This table records the calculated minimum direct gap, mean nearest-neighbour distance and electron affinity for 7 sheets that contain indium. All calculations were done with r2SCAN+rVV10 in the unnamed code.

| crystal | form | minimum direct gap (eV) | mean nearest-neighbour distance (Å) | electron affinity (eV) |
|---|---|---|---|---|
| Li3Ga2InS6 | single layer | 2.9 | 2.35 | 4.362 |
| InTe | single layer | 2.1 | 2.81 | 3.727 |
| GaIn5Te6 | single layer | 1.9 | 2.75 | 3.774 |
| In2SeS | 2 layers | 1.7 | 2.55 | 4.463 |
| InSe | parallel, Se over In | 1.5 | 2.64 | 4.430 |
| In2Se3 | 2 layers | 1.2 | 2.62 | 4.452 |
| ScInTe3 | 2 layers | 0.9 | 2.81 | 4.615 |

Crystals with a larger electron affinity mostly had a smaller minimum direct gap. Against this tendency, Li3Ga2InS6 had a larger electron affinity than InTe (4.362 eV against 3.727 eV) but a minimum direct gap that was larger (2.9 eV against 2.1 eV). In this set, the electron affinity was largest for ScInTe3, with 4.615 eV, and smallest for InTe, with 3.727 eV.